**Young's modulus and transverse speed of sound of crystals of space group P6_3/mmc that contain germanium from calculation**

Calculations with PET-OMat-S in UPET supplied the Young's modulus and transverse speed of sound shown here for 8 crystals of space group P6_3/mmc that contain germanium. Values of mean atomic mass follow from the formula alone.

```
crystal	mean atomic mass (u)	Young's modulus (GPa)	transverse speed of sound (km/s)
Nb4GeC3	60.0	342	4.21
YMgGe	61.9	103	3.00
CrNiGe	61.1	172	2.95
Ge	72.6	97	2.84
GdCrGe3	85.4	116	2.41
Fe3GeC2	44.0	105	2.25
YCdGe	91.3	75	2.06
MnPtGe	107.5	84	1.63
```

Sorting by Young's modulus shows a tendency: the higher the Young's modulus, the higher the transverse speed of sound, with some departures. For GdCrGe3 (Young's modulus 116 GPa, transverse speed of sound 2.41 km/s) and YMgGe (Young's modulus 103 GPa, transverse speed of sound 3.00 km/s), the tendency fails: the higher Young's modulus belongs to GdCrGe3, yet its transverse speed of sound is lower. Values of transverse speed of sound range from 1.63 km/s for MnPtGe up to 4.21 km/s for Nb4GeC3.